### Maximum shift of a host atom and outward shift of the neighbours of point defects in crystals that contain gold

Below are maximum shift of a host atom and outward shift of the neighbours for 7 point defects in crystals that contain gold. Every value is a calculated result. The calculations used r2SCAN+D3(BJ) and were run in the unnamed plane-wave code.

```
crystal     crystal structure                                                                                defect  max. shift of a host atom (Å)  mean outward shift of neighbours (Å)
K2AuBr4                P4/mmm                                                          Au vacancy, cell of 27 atoms                          0.380                                  0.38
Mg4Ag3Au                Im-3m                                                   Mg-on-Au antisite, cell of 64 atoms                          0.102                                  0.10
Sc2Au2GeSn              P-4m2                                            Sc vacancy (site 1 of 2), cell of 23 atoms                          0.105                                 -0.01
BaCaAu2Sb2              P-3m1                                                          Au vacancy, cell of 23 atoms                          0.150                                 -0.12
Cd8Au5                  I-43m                                           Cd vacancy (11-fold site), cell of 25 atoms                          0.792                                 -0.17
AuSe                     C2/m                                            Se vacancy (site 1 of 2), cell of 23 atoms                          0.875                                 -0.26
SrAuSi3                  I4mm  Si vacancy (5-fold site), +0.75% biaxial strain in the (001) plane, cell of 24 atoms                          0.403                                 -0.26
```

Sorting by outward shift of the neighbours gives a rough picture of the maximum shift of a host atom. Crystals with a larger outward shift of the neighbours mostly have a smaller maximum shift of a host atom. Compare the Au vacancy in K2AuBr4 with the Sc vacancy in Sc2Au2GeSn. The outward shift of the neighbours is 0.38 Å for the Au vacancy in K2AuBr4 and -0.01 Å for the Sc vacancy in Sc2Au2GeSn, so it is larger for the Au vacancy in K2AuBr4. The maximum shift of a host atom is 0.380 Å for the Au vacancy in K2AuBr4 and 0.105 Å for the Sc vacancy in Sc2Au2GeSn, which is larger for the Au vacancy in K2AuBr4.